# Computed minimum direct gaps, crystals of three elements

For 9 crystals of three elements, minimum direct gaps were calculated with r2SCAN, using GPAW. The results are collected below. The geometries come from a prior relaxation with PBEsol. The mean atomic mass needs no calculation, since it follows from each formula.

\begin{tabular}{lrr}
\hline
crystal & minimum direct gap (eV) & mean atomic mass (u) \\
\hline
KNbS2 (P6\_3/mmc) & 1.49 & 49.03 \\
MgTa2O6 (P-42\_1m) & 3.83 & 53.58 \\
Na2TiCl6 (Fm-3m) & 2.31 & 34.06 \\
Al5InAs6 (P3m1) & 1.66 & 58.27 \\
KBrO3 (R3m) & 3.93 & 33.40 \\
Pb2SeS (Pmn2\_1) & 0.46 & 131.36 \\
SrTiO3 (cubic perovskite) & 2.67 & 36.70 \\
AlGa2P3 (P6\_3mc) & 2.07 & 43.23 \\
MgPbN2 (R-3m) & 0.91 & 64.88 \\
\hline
\end{tabular}

A higher mean atomic mass tends to come with a smaller minimum direct gap. Compare MgTa2O6 and Na2TiCl6. With 53.58 u, the mean atomic mass of MgTa2O6 is higher than the 34.06 u of Na2TiCl6, yet its minimum direct gap, 3.83 eV, is larger than 2.31 eV. The largest minimum direct gap belongs to KBrO3 with 3.93 eV, the smallest minimum direct gap to Pb2SeS with 0.46 eV.